The table below lists the bulk modulus, mean nearest-neighbour distance and transverse speed of sound of 9 crystals of space group Pm, all calculated with PET-MAD-S 1.6 in UPET.

| crystal | bulk modulus (GPa) | mean nearest-neighbour distance (Å) | transverse speed of sound (km/s) |
|---|---|---|---|
| AlGa2InBi2As2 | 50 | 2.5517 | 2.1 |
| Ga2In2Sb3As | 48 | 2.6059 | 2.1 |
| Ca4Cl5F3 | 32 | 2.5097 | 2.2 |
| Al3GaSb4 | 51 | 2.6699 | 2.5 |
| AlGaIn2SbAs3 | 57 | 2.5390 | 2.4 |
| GaInAsN | 88 | 2.1832 | 2.6 |
| In3B5As8 | 29 | 2.1260 | 2.2 |
| Zn8Te3Se2S3 | 59 | 2.4330 | 2.4 |
| Si4Ge2SnC | 82 | 2.1887 | 3.5 |

Crystals with a higher bulk modulus mostly have a higher transverse speed of sound as well, though the trend is not strict. An exception to this trend shows up with AlGa2InBi2As2 and Ca4Cl5F3. Although AlGa2InBi2As2 has the higher bulk modulus of the two (50 GPa against 32 GPa), its transverse speed of sound is lower, at 2.1 km/s against 2.2 km/s. The same happens with Ga2In2Sb3As and In3B5As8. Although Ga2In2Sb3As has the higher bulk modulus of the two (48 GPa versus 29 GPa), its transverse speed of sound is lower, with 2.1 km/s for Ga2In2Sb3As against 2.2 km/s for In3B5As8. At the top of the range, the bulk modulus of GaInAsN is highest, at 88 GPa. At the bottom sits In3B5As8, with 29 GPa.

These results don't show which of the crystals can be made in practice, and a few of them exist only on paper.